### Crystals of space group R-3m that contain selenium: minimum direct gaps

What follows is a table of minimum direct gaps for 7 crystals of space group R-3m that contain selenium, computed with TASK in GPAW 26.7.0. The structures were not relaxed with the same method. That step had been done with r2SCAN beforehand. I should add that the mean atomic mass was not calculated in the runs. You get it from the formula alone.

\begin{tabular}{lrr}
\hline
crystal & minimum direct gap (eV) & mean atomic mass (u) \\
\hline
LuTlSe2 & 3.53 & 134.32 \\
TlBiSe2 & 1.05 & 142.83 \\
YTlSe2 & 3.19 & 112.81 \\
NaBiSe2 & 2.28 & 97.48 \\
ScTlSe2 & 1.87 & 101.82 \\
Pb2SeS & 1.39 & 131.36 \\
Ge2SeS & 0.24 & 64.07 \\
\hline
\end{tabular}

Of the crystals in the table, LuTlSe2 has the largest minimum direct gap (3.53 eV) and Ge2SeS the smallest minimum direct gap (0.24 eV). In this table the minimum direct gap and the mean atomic mass show no clear relation to each other.